We calculated the band gap and net spin moment per atom of 10 crystals that contain gadolinium. The method was HSE06. The program was VASP 6.6.1. The results are collected in the table below. Before these calculations, the structures were relaxed. The method used for that step was PBEsol. The average atomic mass is given for reference. It follows from the formula of each crystal.

```
crystal,mean atomic mass (u),band gap (eV),net moment per atom (μB)
GdLuO3 (P3m1),76.0,5.694,1.400
GdCl3 (P6_3/m),65.9,5.364,1.750
YbGdAl2O6 (P-3m1),48.0,5.202,0.700
GdNbO4 (C2/c),52.4,5.127,1.167
KGdS2 (R-3m),65.1,3.050,1.750
Gd2Se2O (Pnma),97.7,2.310,2.800
Gd2CF2 (P-3m1),72.9,1.413,2.800
Gd4BiSbO4 (P4/mmm),102.4,0.000,2.762
GdAs (rock salt),116.1,0.000,3.508
Gd4BiSbN4 (P4/mmm),101.6,0.000,2.360
```

There is a tendency in the table. Crystals with a larger net spin moment per atom generally show a smaller band gap. It holds for most crystals, but not necessarily for all. The trend has exceptions, and Gd2Se2O and Gd4BiSbN4 are one example. Gd2Se2O has a larger net spin moment per atom than Gd4BiSbN4 (2.800 μB versus 2.360 μB). Still, the band gap of Gd2Se2O is larger (2.310 eV versus 0.000 eV).

Likewise, GdLuO3 and YbGdAl2O6 do not fit the tendency. The net spin moment per atom of GdLuO3, 1.400 μB, is larger than the 0.700 μB of YbGdAl2O6. Even so, GdLuO3 has the larger band gap. Its value is 5.694 eV, while YbGdAl2O6 has 5.202 eV. Look at Gd2Se2O and Gd4BiSbO4. They nearly share the same net spin moment per atom: 2.800 μB against 2.762 μB. But the band gap of Gd2Se2O is 2.310 eV, while that of Gd4BiSbO4 is 0.000 eV.